### Results for crystals that contain magnesium, elastic constant C13, elastic constant C33 and elastic constant C12

This log entry collects the elastic constant C13, elastic constant C33 and elastic constant C12 of 14 crystals that contain magnesium, calculated at the PBE+D3(BJ) level in SIESTA.

```
crystal	C13 (GPa)	C33 (GPa)	C12 (GPa)
MgZnO2 (I-42d)	122.29	165.61	125
MgSiN2 (P3m1)	66.46	327.96	105
MgSiN2 (R3m)	55.90	347.65	101
MgGeN2 (R3m)	51.16	291.25	88
MgSnN2 (R3m)	54.52	215.59	85
MgZn3Te2S2 (P3m1)	35.14	90.77	45
Mg2PCl (R3m)	19.53	32.89	44
Mg2AsCl (R3m)	16.94	22.08	39
MgZnCd2Te4 (I-4)	33.17	45.98	37
Mg2BiCl (R3m)	19.15	31.30	37
MgZnHg2Te4 (I-4)	35.49	50.36	37
Mg2AsCl (P3m1)	26.63	95.04	37
MgZnCdHgTe4 (I-4)	34.34	47.89	36
K2MgH2F2 (I4/mmm)	17.48	53.48	18
```

At the top of the range sits MgSiN2 (R3m), with an elastic constant C33 of 347.65 GPa. Mg2AsCl (R3m) is at the bottom with 22.08 GPa. Set side by side, elastic constant C33 and elastic constant C13 mostly move in the same direction, a higher elastic constant C33 going with a higher elastic constant C13.

Compared with MgZnHg2Te4, Mg2AsCl (P3m1) has a higher elastic constant C33, 95.04 GPa against 50.36 GPa, and nevertheless a lower elastic constant C13, 26.63 GPa against 35.49 GPa. Among the 4 crystals that contain nitrogen, the mean elastic constant C33 comes to 295.61 GPa, while the others have a mean of 63.54 GPa. For MgSiN2 (R3m) 347.65 GPa, MgGeN2 291.25 GPa, MgSnN2 215.59 GPa, where only one element changes down a group, the elastic constant C33 falls steadily.